This table covers 9 point defects in crystals that contain nitrogen. For each crystal it gives maximum gap near the Fermi level and distance to the site's neighbours. The values come from r2SCAN+D3(BJ) calculations run in the unnamed plane-wave code.

```
crystal,crystal structure,defect,max. gap near the Fermi level (eV),mean distance to neighbours (Å)
GaN,wurtzite,"Bi-doped, cell of 36 atoms",1.19,2.276
GaInN2,Cm,"P-doped, cell of 36 atoms",0.52,2.314
Zn3N2,Ia-3,"Li-doped, cell of 40 atoms",0.33,2.118
Ge3N4,I-43d,6.25% C,1.62,1.900
Mg2InSbN4,Pmn2_1,"As-doped, cell of 32 atoms",1.75,1.817
Mg2PN3,Cmc2_1,25% As,4.04,1.778
BN,–,"O-doped, sheet, cell of 32 atoms",4.88,1.494
Al6C3N2,R-3m,"Zn-doped, cell of 44 atoms",0.48,2.084
YSc2In2N5,R3m,"Zr-doped, cell of 40 atoms",1.34,2.277
```

The data show an inverse tendency. A larger maximum gap near the Fermi level generally comes with a smaller distance to the site's neighbours. Zr-doped YSc2In2N5 and Zn-doped Al6C3N2 are an example of an exception. Although the maximum gap near the Fermi level of Zr-doped YSc2In2N5 is larger, at 1.34 eV against 0.48 eV, its distance to the site's neighbours is larger, at 2.277 Å against 2.084 Å. The distance to the site's neighbours is largest for P-doped GaInN2 (2.314 Å) and smallest for O-doped BN (1.494 Å).